# Crystals of two elements compared by mean nearest-neighbour distance, minimum optical phonon frequency and maximum zone-centre phonon frequency without LO shift

For 10 crystals of two elements, mean nearest-neighbour distance, minimum optical phonon frequency and maximum zone-centre phonon frequency without LO shift were calculated with rev-vdW-DF2, using Quantum ESPRESSO 7.5. The results are collected below.

```
crystal            mean nearest-neighbour distance (Å)  min. optical phonon at Γ (cm⁻¹)  max. phonon at Γ, no LO shift (cm⁻¹)
GeC (P6_3/mmc)                                    1.86                            25.87                                844.39
GeO (P4/nmm)                                      2.08                           101.57                                470.95
PbO (Pmn2_1)                                      2.25                            48.94                                405.85
TiSe5 (Cmcm)                                      2.52                            24.70                                335.15
MoSe2 (R3m)                                       2.54                           164.95                                341.35
HfS2 (P6_3/mmc)                                   2.57                            19.35                                373.98
SnS (Cmcm)                                        2.60                           -71.21                                233.83
SnS (P6_3mc)                                      2.69                            43.00                                262.71
SnSe (Pnma)                                       2.78                            28.89                                177.92
YIn3 (Cu3Au type)                                 3.25                            91.91                                163.02
```

For most crystals, the larger the mean nearest-neighbour distance, the lower the maximum zone-centre phonon frequency without LO shift. Compare HfS2 and TiSe5. With 2.57 Å, the mean nearest-neighbour distance of HfS2 is larger than the 2.52 Å of TiSe5, yet its maximum zone-centre phonon frequency without LO shift, 373.98 cm⁻¹, is higher than 335.15 cm⁻¹.

Any negative value among the phonon frequencies marks an imaginary mode, which indicates that the structure is not stable in this arrangement.